We ran PBE calculations in the unnamed code for 11 point defects in crystals that contain nitrogen. The table shows the resulting maximum gap near the Fermi level and outward shift of the neighbours.

| crystal | crystal structure | defect | max. gap near the Fermi level (eV) | mean outward shift of neighbours (Å) |
|---|---|---|---|---|
| Y2Sc3N5 | I4/mmm | N vacancy (next to 6 Sc), cell of 49 atoms | 0.27 | 0.113 |
| LaSc3N4 | Cmmm | N vacancy (next to 2 La and 4 Sc), cell of 31 atoms | 0.30 | 0.113 |
| Si2GeN4 | Imma | Ge vacancy, cell of 55 atoms | 1.26 | 0.076 |
| AlIn2N3 | P3m1 | N vacancy (site 6 of 6), cell of 47 atoms | 0.40 | 0.069 |
| Sc3InN4 | Pmm2 | In-on-Sc antisite (site 2 of 3), cell of 32 atoms | 1.36 | 0.056 |
| ScAl3Ga2N6 | C2/m | Sc-on-Ga antisite, cell of 36 atoms | 2.43 | 0.043 |
| ScAl3N4 | Pm-3m | N vacancy (next to 4 Al and 2 Sc), cell of 31 atoms | 1.53 | 0.018 |
| Sc4In3N7 | C2/m | Sc-on-In antisite (site 2 of 2), cell of 28 atoms | 1.24 | −0.056 |
| Si5GeN8 | Pm | N vacancy (site 3 of 8), cell of 41 atoms | 1.50 | −0.088 |
| Sc3Al2GaN6 | R3 | Ga-on-Sc antisite, cell of 24 atoms | 2.60 | −0.100 |
| SiGeN2O | Cm | O vacancy, −1.5% biaxial strain in the (001) plane, cell of 34 atoms | 3.55 | −0.259 |

3 crystals in the table contain germanium. Their mean outward shift of the neighbours is −0.090 Å. For the others, the mean is 0.032 Å. As a rule, a larger outward shift of the neighbours comes with a smaller maximum gap near the Fermi level. There may be exceptions. Compare the In-on-Sc antisite in Sc3InN4 (outward shift of the neighbours 0.056 Å, maximum gap near the Fermi level 1.36 eV) with the Sc-on-In antisite in Sc4In3N7 (outward shift of the neighbours −0.056 Å, maximum gap near the Fermi level 1.24 eV). The In-on-Sc antisite in Sc3InN4 has the larger outward shift of the neighbours, yet the larger maximum gap near the Fermi level. Compare the Sc-on-Ga antisite in ScAl3Ga2N6 with the N vacancy in Si5GeN8 as well. The outward shift of the neighbours is 0.043 Å for the Sc-on-Ga antisite in ScAl3Ga2N6 and −0.088 Å for the N vacancy in Si5GeN8. So the Sc-on-Ga antisite in ScAl3Ga2N6 has the larger outward shift of the neighbours. But the maximum gap near the Fermi level of the Sc-on-Ga antisite in ScAl3Ga2N6 (2.43 eV) is larger than that of the N vacancy in Si5GeN8 (1.50 eV). This is a further exception.